For 8 sheets that contain sulfur, the minimum direct gap, layer spacing and effective electron mass were calculated with r2SCAN+D3(BJ), using VASP, and are collected in the following table.

```
crystal,form,minimum direct gap (eV),layer spacing (Å),electron mass (mₑ)
In6TeSe2S3,2 layers,1.585,8.4754,0.201
ZrS2,5 layers,1.901,5.8445,0.545
HfS2,2 layers,2.391,5.8984,0.463
MoS2,2 layers,1.754,6.1692,0.437
Hf2Sn2Se5S3,2 layers,1.581,6.1773,0.631
InS,3 layers,1.670,8.1864,0.223
Ga2SeS,4 layers,1.790,7.8923,0.432
SiS2,2 layers,2.443,5.5458,0.274
```

The layer spacing ranges from 5.5458 Å for SiS2 to 8.4754 Å for In6TeSe2S3. The layer spacing and the minimum direct gap broadly run in opposite directions: the crystals with a larger layer spacing mostly have a smaller minimum direct gap.

This does not hold for InS and Hf2Sn2Se5S3. The layer spacing of InS is larger (8.1864 Å against 6.1773 Å), but its minimum direct gap is larger, at 1.670 eV against 1.581 eV. For ZrS2 and HfS2, the layer spacing is nearly the same, 5.8445 Å against 5.8984 Å. Their minimum direct gaps, however, are clearly different, 1.901 eV against 2.391 eV. The mean layer spacing is 7.5150 Å among the 3 crystals that contain selenium and 6.3289 Å among the others.